# The band gaps of crystals that contain phosphorus

Using PBEsol in GPAW with local orbitals, the band gaps were calculated for 9 crystals that contain phosphorus, and these values make up the table below. While the other values come from the calculations, the mean atomic mass is fixed by the formula of each crystal.

```
crystal          mean atomic mass (u)  band gap (eV)
Mn2PBr (P3m1)                      55            0.0
AlInBiP (R3m)                      95            0.0
In4AsP3 (I-42m)                    78            0.4
ZnSnP2 (I-42d)                     62            0.8
K3Li3AsP (R3m)                     31            0.9
Al4SbAs2P (I-4)                    51            1.0
Al4Sb2AsP (I-4)                    57            1.1
Al2InP3 (Imm2)                     44            1.4
LiZnPS4 (I-4)                      33            2.7
```

The mean atomic mass and the band gap appear to be inversely linked, since a higher mean atomic mass generally comes with a smaller band gap in this set. An example that breaks the trend is ZnSnP2, whose mean atomic mass of 62 u is higher than the 55 u of Mn2PBr, but whose band gap of 0.8 eV is larger than the 0.0 eV of Mn2PBr. Another case that goes against the trend involves Al4Sb2AsP and K3Li3AsP, where the mean atomic mass of Al4Sb2AsP (57 u) is higher than that of K3Li3AsP (31 u), while the band gap of Al4Sb2AsP, at 1.1 eV, is larger than that of K3Li3AsP, at 0.9 eV.